**Worked example: the Poisson's ratio, Debye temperature and density of crystals of space group P4/mmm that contain palladium**

For 7 crystals of space group P4/mmm that contain palladium, the Poisson's ratio, Debye temperature and density were computed with PET-OMat-S. The program used was UPET. The table summarises the results. The mean atomic mass given in the table is not a result of the calculations. It follows directly from the chemical formula.

```
crystal  Poisson's ratio  mean atomic mass (u)  elastic Debye temperature (K)  density (g/cm³)
InPd2Sb             0.44                 112.4                          148.6              9.9
PdMoSi2             0.41                  64.6                          290.6              7.6
CuPd2Sn             0.35                  98.8                          279.1             10.4
InFePd6             0.34                 101.1                          290.2             10.8
Mn2NiPd             0.34                  68.7                          334.7              8.4
Fe2CoPd             0.33                  69.3                          355.4              9.1
In4AuPd             0.31                 127.1                          194.2              8.9
```

Broadly speaking, the mean atomic mass decreases as the Debye temperature increases in this set, so that a higher Debye temperature generally means a lower mean atomic mass. Not every crystal fits this picture. For Fe2CoPd the Debye temperature is 355.4 K, which is higher than the 290.6 K of PdMoSi2, but for PdMoSi2 the mean atomic mass is 64.6 u, and that of Fe2CoPd, 69.3 u, is higher. It is useful to divide the table into two groups. For the 3 crystals that contain indium, the mean Debye temperature is 211.0 K. For the other crystals it is 314.9 K. Of the crystals in the table, Fe2CoPd has the highest Debye temperature, 355.4 K, and InPd2Sb has the lowest, 148.6 K.